# A worked example: formation energy and minimum direct gap in crystals that contain selenium

We calculated the formation energy and minimum direct gap of 14 crystals that contain selenium with PBEsol, running the calculations in GPAW 26.7.0. The table gathers the results. The mean atomic mass is listed for convenience. It is taken from the formula, not from the calculations.

\begin{tabular}{lrrr}
\hline
crystal & formation energy (eV/atom) & mean atomic mass (u) & minimum direct gap (eV) \\
\hline
MgPb5Te3Se3 (P3m1) & -0.3456 & 140.0 & 1.043 \\
Pb4TeSeS2 (C2/m) & -0.4854 & 137.4 & 0.278 \\
CsGaSe3 (P2\_1/c) & -0.7777 & 87.9 & 1.687 \\
CdAg2SiSe4 (I-4) & -0.3189 & 84.0 & 0.660 \\
KSe3I (R3m) & -0.3263 & 80.6 & 0.960 \\
Zn6Te3SeS2 (P31m) & -0.5269 & 76.5 & 0.341 \\
MgZn7Se8 (Pm) & -0.7263 & 69.6 & 1.362 \\
SrMgSe2 (R-3m) & -1.6197 & 67.5 & 2.248 \\
LiAlCo4Se8 (F-43m) & -0.4908 & 64.4 & 0.389 \\
Li3AuSe2 (Cmme) & -0.7220 & 62.6 & 1.327 \\
MgZnSe2 (I-42d) & -0.9300 & 61.9 & 1.880 \\
ZnGa2Se2S2 (C2) & -0.6811 & 61.0 & 1.767 \\
RbLiSe (P4/nmm) & -1.1969 & 57.1 & 2.443 \\
Na5YSe2S2 (P2\_1) & -1.2751 & 42.6 & 2.627 \\
\hline
\end{tabular}

Start by finding the ends of the range. CdAg2SiSe4 has the highest formation energy in the table, -0.3189 eV/atom, and SrMgSe2 has the lowest formation energy, -1.6197 eV/atom. In this table, minimum direct gap and formation energy tend to pull against each other, with a larger minimum direct gap in most cases pairing with a lower formation energy. MgPb5Te3Se3 and Zn6Te3SeS2 run against this tendency. MgPb5Te3Se3 has the larger minimum direct gap of the two (1.043 eV and 0.341 eV), while its formation energy is higher (-0.3456 eV/atom and -0.5269 eV/atom). Group the crystals by whether they contain tellurium. The 3 that do have a mean formation energy of -0.4526 eV/atom, the others one of -0.8241 eV/atom.

We cannot tell from these calculations whether all of the crystals can be made. Some of them exist only on paper.